The table lists the ionisation energy and minimum direct gap of 12 films with (10-10) faces, calculated with r2SCAN in VASP 6.6.1. All structures used here had first been relaxed with PBEsol.

```
crystal,crystal structure,film,ionisation energy (eV),minimum direct gap (eV)
CsRbCl2(10-10),P-3m1,16.0 Å,6.568,5.31
SiC(10-10),P6_3mc,"5.3 Å, H-capped",5.305,3.57
MgSe(10-10),wurtzite,14.6 Å,6.514,3.23
SiO2(10-10),P3_221,11.4 Å,7.691,3.17
MgS(10-10),P6_3mc,10.4 Å,6.332,3.15
BP(10-10),wurtzite,11.0 Å,5.148,1.72
CdTe(10-10),wurtzite,15.9 Å,5.503,1.61
InSb(10-10),–,"12 Å, Sb at the surface",4.745,0.90
In3Sb2As(10-10),–,"12 Å, As at the surface",5.006,0.82
Al2InN3(10-10),–,"8 Å, In at the surface",4.850,0.78
K2Sn2AsP(10-10),–,"7 Å, P at the surface",3.129,0.73
Sc2InN3(10-10),P-3m1,11.2 Å,3.705,0.49
```

The highest ionisation energy in the table belongs to SiO2(10-10), the lowest ionisation energy to K2Sn2AsP(10-10). Crystals with a larger minimum direct gap tend to have a higher ionisation energy as well, though not without exception. SiC(10-10) and SiO2(10-10) depart from this pattern. The minimum direct gap is larger for SiC(10-10) (3.57 eV) than for SiO2(10-10) (3.17 eV), yet the ionisation energy of SiC(10-10), at 5.305 eV, is lower than the 7.691 eV found for SiO2(10-10). Taking the 4 crystals that contain indium as a group, their mean ionisation energy is 4.577 eV, against 5.774 eV for all others.